# Table of outward shift of the neighbours and maximum shift of a host atom for oxygen vacancies

Here you find 10 oxygen vacancies. For each of them, the outward shift of the neighbours and maximum shift of a host atom were calculated with SevenNet-l3i5+D3(BJ) in SevenNet 0.13.0, and the table shows the results.

```
crystal	crystal structure	defect	mean outward shift of neighbours (Å)	max. shift of a host atom (Å)
HfSiO4	I4_1/amd	O vacancy, cell of 35 atoms	-0.269	0.30
ScGa3O6	Cm	O vacancy (next to 3 Ga), cell of 29 atoms	-0.204	0.36
GeSnO4	Cmmm	O vacancy (next to 2 Ge and 1 Sn), cell of 23 atoms	-0.181	0.81
AlHO2	Cmc2_1	O vacancy (4-fold site), +0.8% biaxial strain in the (010) plane, cell of 31 atoms	-0.088	0.14
ZnN2O6	Pa-3	O vacancy, cell of 35 atoms	-0.070	0.24
ScInO3	P6_3/mmc	O vacancy (3-fold site), cell of 29 atoms	0.010	0.05
AlInCu2O4	P-3m1	O vacancy (next to 3 Al and 1 Cu), cell of 31 atoms	0.035	0.20
LaYO3	P3m1	O vacancy (3-fold site), cell of 29 atoms	0.047	0.41
Th2CeO6	Immm	O vacancy (next to 2 Ce and 2 Th), cell of 35 atoms	0.150	0.24
Al2AsPO8	P222	O vacancy (next to 1 Al and 1 As), cell of 23 atoms	0.629	1.56
```

The maximum shift of a host atom does not follow the outward shift of the neighbours in any clear way here. The maximum shift of a host atom ranges from 0.05 Å for the O vacancy in ScInO3 to 1.56 Å for the O vacancy in Al2AsPO8.